### Table of heat capacity at 300 K, Grüneisen parameter and entropy at 298 K for crystals that contain magnesium

Calculations with LDA in Quantum ESPRESSO 7.5 supplied the heat capacity at 300 K, Grüneisen parameter and entropy at 298 K shown below for 6 crystals that contain magnesium. The mean atomic mass requires no calculation beyond the formula itself.

| crystal | structure | mean atomic mass (u) | isobaric heat capacity at 300 K (J/(K·mol of atoms)) | Grüneisen parameter at 300 K | entropy at 298 K (J/(K·mol of atoms)) |
|---|---|---|---|---|---|
| YMg | CsCl type | 56.6 | 24.82 | 1.22 | 36.3 |
| MgSe | rock salt | 51.6 | 24.01 | 1.69 | 32.5 |
| Mg2Si | antifluorite | 25.6 | 22.77 | 1.33 | 25.1 |
| MgS | rock salt | 28.2 | 22.86 | 1.62 | 24.7 |
| MgCdO2 | P4/mmm | 42.2 | 21.89 | 2.34 | 23.9 |
| MgO | rock salt | 20.2 | 18.53 | 1.54 | 13.2 |

The heat capacity at 300 K ranges from 18.53 J/(K·mol of atoms) for MgO to 24.82 J/(K·mol of atoms) for YMg. Crystals with a higher heat capacity at 300 K tend to have a higher entropy at 298 K as well, although the relation is not strict. One exception is MgS: its heat capacity at 300 K of 22.86 J/(K·mol of atoms) is higher than the 22.77 J/(K·mol of atoms) of Mg2Si, but its entropy at 298 K, 24.7 J/(K·mol of atoms), is lower than that of Mg2Si, 25.1 J/(K·mol of atoms). For MgO 18.53 J/(K·mol of atoms), MgS 22.86 J/(K·mol of atoms), MgSe 24.01 J/(K·mol of atoms), where one element moves down its group, the heat capacity at 300 K grows throughout.